Maximum atomic spin moment and maximum gap near the Fermi level of point defects in crystals that contain titanium

For 6 point defects in crystals that contain titanium, the table gives the maximum atomic spin moment and maximum gap near the Fermi level as calculated with AM05 using SIESTA. Structural relaxation preceded these calculations and used r2SCAN.

| crystal | crystal structure | defect | max. spin moment of an atom (μB) | max. gap near the Fermi level (eV) |
|---|---|---|---|---|
| TiVO3 | R3c | Mn-doped, cell of 40 atoms | 4.19 | 0.257 |
| Ti2GaCuO6 | R3 | Mn-doped, cell of 40 atoms | 4.26 | 0.957 |
| La2Ti2O7 | Cmc2_1 | V-doped, cell of 44 atoms | 0.83 | 2.165 |
| Li2TiO3 | C2/c | Li-on-Ti antisite, cell of 36 atoms | 0.60 | 2.361 |
| HfTiO4 | P-42_1m | Cl-doped, cell of 24 atoms | 0.35 | 2.442 |
| TiZnO3 | R-3 | Zn vacancy, cell of 39 atoms | 0.15 | 3.100 |

Of the crystals listed, the Zn vacancy in TiZnO3 has the largest maximum gap near the Fermi level, at 3.100 eV, and Mn-doped TiVO3 the smallest, at 0.257 eV. Crystals with a larger maximum gap near the Fermi level tend to have a smaller maximum atomic spin moment, though not in every case. Compared with Mn-doped TiVO3, Mn-doped Ti2GaCuO6 has the larger maximum gap near the Fermi level (0.957 eV against 0.257 eV) and still the larger maximum atomic spin moment (4.26 μB against 4.19 μB).